Let us work through a set of 8 crystals that contain platinum. Their density and mean nearest-neighbour distance were calculated with UPET at the PET-OMAD-S level and are listed below. Unlike the other columns, the mean atomic mass was not calculated with the method above but worked out from the formula.

| crystal | density (g/cm³) | mean atomic mass (u) | mean nearest-neighbour distance (Å) |
|---|---|---|---|
| CdPt3 (Cu3Au type) | 18.417 | 174 | 2.81 |
| AgPtW2 (Pmm2) | 18.058 | 168 | 2.72 |
| Ta6AlPt (Pm-3) | 16.045 | 163 | 2.64 |
| AlAgPtRu (F-43m) | 12.293 | 108 | 2.66 |
| PdPtSiGe (Pmn2_1) | 10.898 | 101 | 2.47 |
| Ti2Pt2SiGe (P-4m2) | 9.589 | 98 | 2.54 |
| Ni3PtSi4 (Pm) | 7.951 | 60 | 2.30 |
| K2PtCl6 (P4/mnc) | 3.490 | 54 | 2.53 |

Reading down the mean nearest-neighbour distance column, CdPt3 has the largest value at 2.81 Å, and Ni3PtSi4 has the smallest at 2.30 Å. In most rows, the mean nearest-neighbour distance is larger when the mean atomic mass is higher. This is a tendency rather than a strict rule. An exception appears with Ta6AlPt and AlAgPtRu. Although Ta6AlPt has the higher mean atomic mass (163 u against 108 u), its mean nearest-neighbour distance of 2.64 Å is smaller than the 2.66 Å of AlAgPtRu.